Table of ionisation energy, surface energy, band gap and electron affinity for films with (100) faces

The data set covers 16 films with (100) faces. For each of them the ionisation energy, surface energy, band gap and electron affinity were calculated in VASP with PBEsol, and the results are listed in the table.

```
crystal          crystal structure    film  ionisation energy (eV)  surface energy (J/m²)  band gap (eV)  electron affinity (eV)
GeSnO4(100)                P-42_1m   4.6 Å                    8.43                   0.88           2.51                     5.9
Ga5As3P2(100)                 Imm2   5.9 Å                    5.15                   0.81           0.19                     5.0
TaNO(100)                     C2/m  18.7 Å                    6.86                   1.06           2.16                     4.7
NbCrO4(100)                  I-4m2   7.7 Å                    4.88                   0.81           0.27                     4.6
Ga2AsP(100)                  P-4m2   9.8 Å                    5.04                   0.78           0.69                     4.3
ZrTiO4(100)                   Pmma   9.7 Å                    6.46                   0.85           2.22                     4.2
AlGa2SbAs2(100)             Pmn2_1   8.2 Å                    4.94                   0.64           0.81                     4.1
MgZn2O3(100)                Cmc2_1   4.9 Å                    6.35                   1.12           2.24                     4.1
CuBiS2(100)                   Pnma   9.2 Å                    4.37                   0.40           0.36                     4.0
AlCuO2(100)                 Pna2_1   7.8 Å                    5.28                   1.00           1.30                     4.0
Al2AsP(100)                 Pmn2_1   3.9 Å                    5.86                   0.71           2.04                     3.8
ZrO2(100)                   Pca2_1   7.9 Å                    7.34                   1.36           3.57                     3.8
Ga3As2P(100)                Pmn2_1   4.0 Å                    5.34                   0.60           1.60                     3.7
LiGaO2(100)                 Pna2_1   5.4 Å                    5.96                   1.05           3.38                     2.6
Cs2S3(100)                  Cmc2_1   7.6 Å                    4.27                   0.18           1.74                     2.5
RbLiS(100)                  P4/nmm  13.1 Å                    3.85                   0.41           2.31                     1.5
```

As a rule, though not without exceptions, the crystals whose surface energy is higher are also those whose ionisation energy is higher. One departure from this trend is NbCrO4(100): its surface energy of 0.81 J/m² is higher than that of Ga3As2P(100) (0.60 J/m²), yet its ionisation energy, 4.88 eV, is lower than the 5.34 eV of Ga3As2P(100).

Averaged over the 3 crystals that contain sulfur, the ionisation energy is 4.16 eV. For the remaining crystals the mean is 5.99 eV. The ionisation energy is highest for GeSnO4(100), with 8.43 eV, and lowest for RbLiS(100), with 3.85 eV.